**Calculated gap between filled and empty levels and substitution energy of selenium-doped crystals that contain oxygen**

Calculations with r2SCAN in the unnamed plane-wave code gave the gap between filled and empty levels and substitution energy listed here for 12 selenium-doped crystals that contain oxygen.

```
crystal    crystal structure                      defect  gap between filled and empty levels (eV)  substitution energy (eV)
GeO2                P4_2/mnm  Se-doped, cell of 48 atoms                                     2.158                     5.421
TiAl2O5                 Cmcm  Se-doped, cell of 48 atoms                                     2.404                     5.865
Ca2Ga2O5                Ima2  Se-doped, cell of 36 atoms                                     2.539                     5.176
Ba2LaTaO6                R-3  Se-doped, cell of 30 atoms                                     3.013                     3.469
SrBi2O6                P-31m  Se-doped, cell of 27 atoms                                     0.776                     2.303
TiO2                    Pnma  Se-doped, cell of 24 atoms                                     1.697                     4.906
Sc2O3                   C2/m  Se-doped, cell of 45 atoms                                     2.978                     5.699
CaMoO4                I4_1/a  Se-doped, cell of 24 atoms                                     2.217                     4.564
Ac2BrClO2               P4mm  Se-doped, cell of 24 atoms                                     0.576                     3.135
PbTiO3                  P4mm  Se-doped, cell of 40 atoms                                     2.441                     8.507
MgAl2O4                 Cmcm  Se-doped, cell of 70 atoms                                     4.194                     8.259
MgZn3O4                 P3m1  Se-doped, cell of 32 atoms                                     0.843                     3.348
```

For gap between filled and empty levels, the extremes were Se-doped MgAl2O4 at 4.194 eV and Se-doped Ac2BrClO2 at 0.576 eV. Crystals with a larger gap between filled and empty levels mostly had a higher substitution energy as well. A counterexample was Se-doped Ba2LaTaO6 compared with Se-doped GeO2. Its gap between filled and empty levels of 3.013 eV exceeded the 2.158 eV of Se-doped GeO2, but its substitution energy of 3.469 eV was lower than the 5.421 eV of Se-doped GeO2. Se-doped TiAl2O5 and Se-doped PbTiO3 had nearly the same gap between filled and empty levels, 2.404 eV and 2.441 eV, but clearly different substitution energy: 5.865 eV against 8.507 eV. We considered neutral defects only, and their energies refer to the pure elements as the source and sink of atoms.